**Calculated minimum optical phonon frequency and formation energy of crystals of space group I4/mmm**

Below are the minimum optical phonon frequency and formation energy of 9 crystals of space group I4/mmm. They come from SevenNet-0 calculations in SevenNet 0.13.0. The mean atomic mass follows directly from the composition. It is not computed.

| crystal | mean atomic mass (u) | min. optical phonon at Γ (cm⁻¹) | formation energy (eV/atom) |
|---|---|---|---|
| Zr2Pb3O7 | 76.3 | -115 | -2.166 |
| MnNi2Pd | 69.7 | 109 | -0.083 |
| SrCaBi | 112.2 | 35 | -0.723 |
| Li5Br4F | 37.3 | -238 | -1.747 |
| Lu2MgO4 | 62.6 | -174 | -3.086 |
| Sc2SO2 | 30.8 | -67 | -2.936 |
| Zr2Pb3S7 | 85.7 | -87 | -0.876 |
| Co3Pd2 | 77.9 | 89 | 0.033 |
| Zr2Pb3Se7 | 113.1 | -68 | -0.769 |

- The formation energy largely follows the minimum optical phonon frequency. Crystals with a higher minimum optical phonon frequency mostly show a higher formation energy.
- Compare Sc2SO2 with Li5Br4F. The minimum optical phonon frequency of Sc2SO2 is higher, at -67 cm⁻¹ against -238 cm⁻¹. But its formation energy is lower, at -2.936 eV/atom against -1.747 eV/atom.
- The minimum optical phonon frequency is highest for MnNi2Pd, at 109 cm⁻¹, and lowest for Li5Br4F, at -238 cm⁻¹.

The table lists phonon frequencies. A negative value stands for an imaginary frequency. Such a mode shows that the structure is unstable in this form.